### Volume per atom and c-axis product of resistivity and mean free path of crystals of space group P-3m1 that contain carbon

This brief covers 8 crystals of space group P-3m1 that contain carbon. Their volume per atom and c-axis product of resistivity and mean free path were calculated with r2SCAN, run in the unnamed code.

| crystal | volume per atom (Å³) | c-axis product of resistivity and mean free path (×10⁻¹⁶ Ω m²) |
|---|---|---|
| VMoC2 | 9.901 | 7.59 |
| Ti3C2N | 9.912 | 19.23 |
| Nb2VC3 | 10.499 | 8.87 |
| HfW2C3 | 10.959 | 9.75 |
| Zr2VC3 | 11.623 | 12.55 |
| HfNb2C3 | 11.634 | 15.10 |
| Hf3C2N | 12.222 | 26.50 |
| Zr3C2N | 12.759 | 25.84 |

On the whole, the volume per atom rises with the c-axis product of resistivity and mean free path. Ti3C2N and HfW2C3 run against this: Ti3C2N has the larger c-axis product of resistivity and mean free path (19.23 ×10⁻¹⁶ Ω m² against 9.75 ×10⁻¹⁶ Ω m²), yet its volume per atom is smaller, 9.912 Å³ against 10.959 Å³. With one element replaced by the next one down its group each time, the volume per atom changes direction along the way: Ti3C2N 9.912 Å³, Zr3C2N 12.759 Å³, Hf3C2N 12.222 Å³. Of all the entries, Zr3C2N has the largest volume per atom, at 12.759 Å³. The smallest volume per atom, 9.901 Å³, is found for VMoC2.